Results for the density and volume per atom of crystals of space group Fm-3m

For 7 crystals of space group Fm-3m, the density and volume per atom were computed at the PET-OMat-S level with UPET. The values are given in the table. The mean atomic mass in the table was obtained directly from the formula and not from the calculations.

```
crystal    density (g/cm³)  volume per atom (Å³)  mean atomic mass (u)
Rb2LiSbI6             4.04                  43.6                 106.1
Rb2KBiF6              3.94                  22.4                  53.3
Sr2HfTiO6             6.27                  13.2                  49.8
Sr2VCrO6              5.23                  11.9                  37.4
LaLuAl2O6             7.32                  10.5                  46.4
CsTlBr3               4.60                  41.6                 115.4
Rb2TeI6               4.13                  47.3                 117.8
```

Of the crystals listed, LaLuAl2O6 had the highest density (7.32 g/cm³) and Rb2KBiF6 the lowest (3.94 g/cm³). The data showed a general tendency for the volume per atom to be smaller where the density was higher. The comparison of Rb2TeI6 with Rb2KBiF6 ran counter to this: a density of 4.13 g/cm³ against 3.94 g/cm³ came with a volume per atom of 47.3 Å³ against 22.4 Å³, so the volume per atom of Rb2TeI6 was larger. Density is the mean atomic mass divided by the volume per atom. For Rb2TeI6, the mean atomic mass of 117.8 u, against 53.3 u for Rb2KBiF6, was large enough to make it the denser crystal even though its volume per atom was larger. The 3 crystals that contain oxygen had a mean density of 6.27 g/cm³, compared with 4.18 g/cm³ for the others.

The calculations did not show that all of the crystals can be prepared. Some of them exist only on paper.